## Calculated mean nearest-neighbour distance, ionisation energy and surface energy of films with (110) faces

Using VASP with PBE, I obtained mean nearest-neighbour distance, ionisation energy and surface energy for 9 films with (110) faces. These are listed in the table.

| crystal | crystal structure | film | mean nearest-neighbour distance (Å) | ionisation energy (eV) | surface energy (J/m²) |
|---|---|---|---|---|---|
| TlI(110) | rock salt | 12.6 Å | 3.4506 | 5.3 | 0.1 |
| Cs2LiCl3(110) | Cmcm | 12.6 Å | 2.7081 | 5.6 | 0.2 |
| NaAlAsI(110) | Fmmm | 11.7 Å | 2.6574 | 4.3 | 0.2 |
| InCuSe2(110) | I-42d | 6.2 Å | 2.4377 | 5.2 | 0.3 |
| Mg2ZnCdO4(110) | P4mm | 8.9 Å | 2.1003 | 4.9 | 0.5 |
| AlSb(110) | zinc blende | 8.7 Å | 2.6829 | 4.9 | 0.5 |
| LuScP2(110) | P4/mmm | 10.9 Å | 2.6686 | 4.2 | 0.7 |
| AlP(110) | zinc blende | 17.5 Å | 2.3650 | 5.7 | 0.9 |
| SiO2(110) | rutile | 15.0 Å | 1.7513 | 7.9 | 1.1 |

In most cases a larger mean nearest-neighbour distance goes along with a lower surface energy. An exception is AlSb(110): its mean nearest-neighbour distance (2.6829 Å) is larger than that of NaAlAsI(110) (2.6574 Å), yet its surface energy (0.5 J/m²) is higher than that of NaAlAsI(110) (0.2 J/m²). Although the mean nearest-neighbour distance of NaAlAsI(110) (2.6574 Å) is close to that of LuScP2(110) (2.6686 Å), their surface energies differ clearly, at 0.2 J/m² and 0.7 J/m².